## Crystals of space group P4/mmm that contain oxygen compared by density of states near the Fermi level and volume per atom

Below are 10 crystals of space group P4/mmm that contain oxygen with their density of states near the Fermi level and volume per atom. The values come from PBEsol calculations in CP2K. Unlike the other columns, the mean atomic mass comes directly from the formula.

```
crystal	DOS within 0.2 eV of the Fermi level (states/eV per atom)	volume per atom (Å³)	mean atomic mass (u)
Mg2ZnHgO4	0.1	11.378	47.3
VPbNO2	0.3	11.675	60.8
SrGe2PbO6	0.0	11.677	53.6
BaHfTi2O6	0.5	11.777	50.8
Sr2TiNbO6	0.2	12.601	41.2
ZrTaPb2O6	0.4	13.890	78.3
NbPb2BiO6	0.2	15.472	81.2
LaTiSeO2	0.3	16.100	59.5
BaTaAsO2	0.2	17.851	85.0
Lu2Y2O	1.1	22.366	108.8
```

There is a general tendency for the mean atomic mass to increase with the volume per atom. The tendency does not hold for Sr2TiNbO6 and VPbNO2. Although Sr2TiNbO6 has the larger volume per atom of the two (12.601 Å³, 11.675 Å³), its mean atomic mass of 41.2 u is lower than the 60.8 u of VPbNO2. The tendency also fails for LaTiSeO2 and ZrTaPb2O6. Although LaTiSeO2 has the larger volume per atom of the two (16.100 Å³, against 13.890 Å³ for ZrTaPb2O6), its mean atomic mass is lower: 59.5 u as opposed to 78.3 u.